### Computed band gaps of crystals that contain magnesium

The following 12 crystals that contain magnesium were calculated with HSE06@PBE in GPAW 26.7.0, and the table reports their band gaps. Before these calculations, all structures were relaxed with PBEsol. The mean atomic mass is not a calculated result but follows directly from the chemical formula.

```
crystal        structure  mean atomic mass (u)  band gap (eV)
MgZnCd4Te4Se2       P3m1                 100.6          1.265
MgGeSb2           Pna2_1                  85.1          0.937
MgZnSe2              R3m                  61.9          2.639
Mg3Te2S            I-4m2                  60.0          2.906
Mg2PI               R-3m                  51.6          1.629
Mg2AsBr            P-6m2                  50.9          1.315
MgZn3S4            I-42m                  43.6          3.620
MgZn2O3            P-3m1                  33.8          3.751
Mg3Zn5O8              Pm                  33.0          3.402
Mg4ZnCdO6           C2/m                  30.9          3.919
MgZnO2             P-4m2                  30.4          3.739
Mg4Zn3O7              Cm                  29.0          4.395
```

The largest band gap in the table belongs to Mg4Zn3O7 (4.395 eV), and the smallest to MgGeSb2 (0.937 eV). In general, the band gap falls as the mean atomic mass rises, though not in every case. A case that does not fit is the comparison of MgZnSe2 (mean atomic mass 61.9 u, band gap 2.639 eV) with Mg2AsBr (mean atomic mass 50.9 u, band gap 1.315 eV), where the higher mean atomic mass is accompanied by a larger band gap. Splitting the table by whether the crystals contain oxygen gives mean band gaps of 3.841 eV for those 5 and 2.044 eV for the rest.